Calculations with PBEsol, carried out in VASP, gave the formation energy and mean nearest-neighbour distance of 17 crystals of space group P4/mmm shown in the table. The mean atomic mass column was determined from the composition alone and did not depend on the calculations.

\begin{tabular}{lrrr}
\hline
crystal & mean atomic mass (u) & formation energy (eV/atom) & mean nearest-neighbour distance (Å) \\
\hline
Al3Rh2Ru & 64.6 & -0.9715 & 2.558 \\
Cs2CdSnCl6 & 71.0 & -1.4980 & 2.849 \\
Mg4As2Te & 53.5 & -0.3311 & 2.773 \\
Sr2AsF & 67.3 & -2.1389 & 2.681 \\
HfNbRu2Mo4 & 107.2 & 0.0721 & 2.716 \\
Ba2Ca2CdPd3O8 & 57.2 & -1.6772 & 2.154 \\
Ba2TiNbO6 & 51.1 & -3.1144 & 2.174 \\
HfTaGe2 & 126.2 & -0.2904 & 2.634 \\
W2TeO9 & 53.3 & -1.7270 & 1.899 \\
NaAgSe & 69.9 & -0.4985 & 2.802 \\
Ti2SiPbO6 & 42.7 & -2.1467 & 2.095 \\
Hf2ZnSi & 112.6 & -0.3519 & 2.815 \\
Ba2LiInO4 & 57.6 & -2.1065 & 2.138 \\
Cr5Mo3 & 68.5 & 0.0793 & 2.534 \\
MgSc2ZrO6 & 30.1 & -2.6393 & 2.113 \\
Cs2CuAsBr6 & 88.4 & -1.0899 & 2.832 \\
Ta2NbRu3 & 126.3 & -0.2694 & 2.685 \\
\hline
\end{tabular}

When the crystals were compared pairwise, the one with the higher mean atomic mass usually also had the larger mean nearest-neighbour distance. Compared with NaAgSe, HfTaGe2 had a higher mean atomic mass (126.2 u against 69.9 u) but a smaller mean nearest-neighbour distance (2.634 Å against 2.802 Å), contrary to the trend. The largest mean nearest-neighbour distance in the set belonged to Cs2CdSnCl6, at 2.849 Å, while W2TeO9 had the smallest mean nearest-neighbour distance, at 1.899 Å. For Mg4As2Te and W2TeO9, the mean atomic mass was almost equal, 53.5 u versus 53.3 u, while the mean nearest-neighbour distance was 2.773 Å for Mg4As2Te and 1.899 Å for W2TeO9.